**Band gap, surface energy and ionisation energy of films with (001) faces**

The following table gathers 6 films with (001) faces. For each of them, the band gap, surface energy and ionisation energy were obtained by calculation with LDA in the unnamed code.

| crystal | crystal structure | film | band gap (eV) | surface energy (J/m²) | ionisation energy (eV) |
|---|---|---|---|---|---|
| SiO2(001) | rutile | 5.3 Å | 4.440 | 1.6 | 8.188 |
| TiO2(001) | rutile | 5.8 Å | 2.751 | 1.4 | 7.100 |
| Ga2O3(001) | C2/m | 5.6 Å | 1.543 | 1.1 | 7.066 |
| LaYO3(001) | C2/m | 17.2 Å | 3.577 | 0.9 | 5.323 |
| CaMoO4(001) | I4_1/a | 13.8 Å | 3.301 | 0.7 | 7.630 |
| ZnBi(001) | Pbca | 4.1 Å | 0.538 | 0.4 | 4.261 |

Crystals with a higher ionisation energy tend to have a higher surface energy as well, though the rule is not without exceptions. One departure from the rule is found in CaMoO4(001), whose ionisation energy of 7.630 eV is higher than the 7.066 eV of Ga2O3(001), while its surface energy of 0.7 J/m² is lower than the 1.1 J/m² of Ga2O3(001).